This table lists 14 point defects in crystals that contain oxygen with their maximum gap near the Fermi level and maximum atomic spin moment. All values were calculated with RPBE in SIESTA. Before these calculations, the crystal structures had been relaxed with PBE.

<table>
<tr><th>crystal</th><th>crystal structure</th><th>defect</th><th>max. gap near the Fermi level (eV)</th><th>max. spin moment of an atom (μB)</th></tr>
<tr><td>ZnCdSn2O6</td><td>R3</td><td>Sn vacancy (site 1 of 2), cell of 39 atoms</td><td>0.93</td><td>0.53</td></tr>
<tr><td>Sc2Si2O7</td><td>C2/m</td><td>Sn-doped, cell of 55 atoms</td><td>2.25</td><td>0.38</td></tr>
<tr><td>NaO</td><td>P-62m</td><td>Na vacancy (site 1 of 2), cell of 35 atoms</td><td>1.89</td><td>0.16</td></tr>
<tr><td>ScTa2AlO8</td><td>Imm2</td><td>P-doped, cell of 36 atoms</td><td>0.69</td><td>0.55</td></tr>
<tr><td>Ba2ZrTiO6</td><td>P4mm</td><td>N-doped, cell of 40 atoms</td><td>1.90</td><td>0.70</td></tr>
<tr><td>Ba2ZrHfO6</td><td>P4/mmm</td><td>P-doped, cell of 30 atoms</td><td>1.72</td><td>0.67</td></tr>
<tr><td>LaYAl2O6</td><td>R32</td><td>La vacancy, cell of 39 atoms</td><td>4.59</td><td>0.36</td></tr>
<tr><td>BiFeO3</td><td>R3c</td><td>Fe vacancy, cell of 29 atoms</td><td>0.53</td><td>3.79</td></tr>
<tr><td>AlGa2InO6</td><td>R3</td><td>Hg-doped, cell of 40 atoms</td><td>1.95</td><td>0.13</td></tr>
<tr><td>LuScSi2O7</td><td>C2</td><td>N-doped, cell of 33 atoms</td><td>2.97</td><td>0.76</td></tr>
<tr><td>LaBO3</td><td>P2_1/m</td><td>N-doped, cell of 30 atoms</td><td>2.89</td><td>0.76</td></tr>
<tr><td>NaSbO3</td><td>Fd-3m</td><td>Na vacancy, cell of 39 atoms</td><td>1.33</td><td>0.09</td></tr>
<tr><td>LiBiO3</td><td>R-3c</td><td>16.7% N</td><td>1.78</td><td>0.99</td></tr>
<tr><td>YTaO4</td><td>P2_1</td><td>Y vacancy, cell of 23 atoms</td><td>2.48</td><td>0.38</td></tr>
</table>

The largest maximum gap near the Fermi level in the table belongs to the La vacancy in LaYAl2O6, at 4.59 eV, and the smallest to the Fe vacancy in BiFeO3, at 0.53 eV. Knowing the maximum atomic spin moment of a crystal here says little about its maximum gap near the Fermi level.